Below are the change in volume per atom, distance to the site's neighbours and substitution energy of 18 point defects in crystals that contain nickel, each calculated with PET-OMat-S using UPET.

```
crystal     crystal structure                                                               defect  change in volume (%)  mean distance to neighbours (Å)  substitution energy (eV)
ScNiSb           half-Heusler                                           Au-doped, cell of 24 atoms                 3.107                             2.78                     0.752
Ti2Ni            antifluorite                                           Pt-doped, cell of 24 atoms                 1.792                             2.63                    -1.409
FeNi3              Cu3Au type                                           Bi-doped, cell of 32 atoms                 3.685                             2.64                     2.243
FeNi4                    I4/m                                           Pt-doped, cell of 30 atoms                 1.739                             2.55                    -0.236
V2CoNiSi2               P-4m2                                           Ta-doped, cell of 24 atoms                 1.625                             2.62                     0.045
NiPd                     R-3m                                           Co-doped, cell of 32 atoms                 0.020                             2.65                     0.053
AlNi2AuSb2                R3m                                           Sn-doped, cell of 24 atoms                -0.053                             2.57                    -0.070
NiPtSi2                Pmn2_1                                           Fe-doped, cell of 32 atoms                -0.269                             2.57                    -0.017
Al4Co2NiIr             P4/mmm                                           Zn-doped, cell of 32 atoms                 1.332                             2.72                     1.464
BaHfAl6Ni4             P6/mmm                                           Co-doped, cell of 36 atoms                -0.038                             2.54                     0.649
FeNi4Pd2Pt               P4mm                                           Al-doped, cell of 32 atoms                -0.689                             2.62                    -1.583
CoNiCu2                  P4mm  Ir-doped, −3.6% biaxial strain in the (001) plane, cell of 36 atoms                 0.669                             2.53                     0.747
Co4NiSi10                R-3m                                           Ge-doped, cell of 45 atoms                 0.590                             2.37                     0.529
Zn2NiPd                  Pmmm                                           Au-doped, cell of 32 atoms                 0.764                             2.74                     0.687
NiSi                     Pnma                                           As-doped, cell of 32 atoms                 1.089                             2.48                     0.664
CoNi2S4                spinel                                           Fe-doped, cell of 28 atoms                -0.090                             2.11                     0.028
FeCoNi                   I4mm                                           Zn-doped, cell of 27 atoms                 0.475                             2.54                    -0.089
Al5NiCu                   R3m                                           Zn-doped, cell of 28 atoms                -0.112                             2.82                     0.060
```

Of all entries, Zn-doped Al5NiCu shows the largest distance to the site's neighbours, 2.82 Å. At the other end is Fe-doped CoNi2S4, with 2.11 Å. Sorting by distance to the site's neighbours does not bring the substitution energy into any recognisable order. For Pt-doped Ti2Ni and Bi-doped FeNi3, a near match in distance to the site's neighbours (2.63 Å, 2.64 Å) comes with a clear gap in substitution energy (-1.409 eV, 2.243 eV). Defect energies are for neutral defects, with atoms exchanged with the pure elements.